# Crystals of three elements: calculated volume per atom and band gap

This table gives the volume per atom and band gap for 6 crystals of three elements. The values come from calculations with vdW-DF-cx, done in Quantum ESPRESSO.

| crystal | structure | volume per atom (Å³) | band gap (eV) |
|---|---|---|---|
| NbNiS4 | P-6m2 | 17.69 | 0.00 |
| YNi2Si2 | I4/mmm | 14.62 | 0.00 |
| KTaO3 | cubic perovskite | 12.67 | 2.20 |
| ZnPtF6 | R-3 | 12.32 | 2.12 |
| ZnSiN2 | R3m | 10.50 | 0.71 |
| TiMo3N4 | Pm-3m | 9.81 | 0.00 |

No clear link between the volume per atom and the band gap can be seen here.